## Surface energy, mean nearest-neighbour distance and work function of films that contain gold

This table contains 9 films that contain gold. Their surface energy, mean nearest-neighbour distance and work function were not taken from experiment but calculated with PBEsol in the unnamed plane-wave code.

| crystal | crystal structure | film | surface energy (J/m²) | mean nearest-neighbour distance (Å) | work function (eV) |
|---|---|---|---|---|---|
| AuPd(110) | P4/mmm | 10.0 Å | 1.6 | 2.79 | 5.461 |
| Cu3Au(111) | Cu3Au type | 8.6 Å | 1.4 | 2.57 | 4.974 |
| AgAu3(010) | C2/m | 4.3 Å | 1.3 | 2.79 | 5.090 |
| Al3Ni2Au3(110) | P4mm | 9.2 Å | 1.1 | 2.53 | 4.754 |
| In8Ag3Au(111) | Pm-3m | 7.6 Å | 0.6 | 2.81 | 3.997 |
| In2CuAu3(110) | P4mm | 5.0 Å | 0.6 | 2.76 | 4.628 |
| Y5AuTe4(001) | I4/m | 6.1 Å | 0.5 | 2.95 | 3.397 |
| AuPdSn8(010) | C222 | 17.3 Å | 0.5 | 2.78 | 4.060 |
| AuSnAs(100) | C2 | 6.7 Å | 0.4 | 2.53 | 4.487 |

Among the listed crystals, the surface energy of AuPd(110) is highest and that of AuSnAs(100) is lowest, with 1.6 J/m² and 0.4 J/m² respectively. In general, a larger work function goes with a higher surface energy in this table, although the relation does not hold for every pair. One deviation is found for AuSnAs(100) and In8Ag3Au(111). The work function is 4.487 eV for AuSnAs(100) and 3.997 eV for In8Ag3Au(111), while the surface energy is 0.4 J/m² and 0.6 J/m², so the surface energy of AuSnAs(100) is lower despite its larger work function.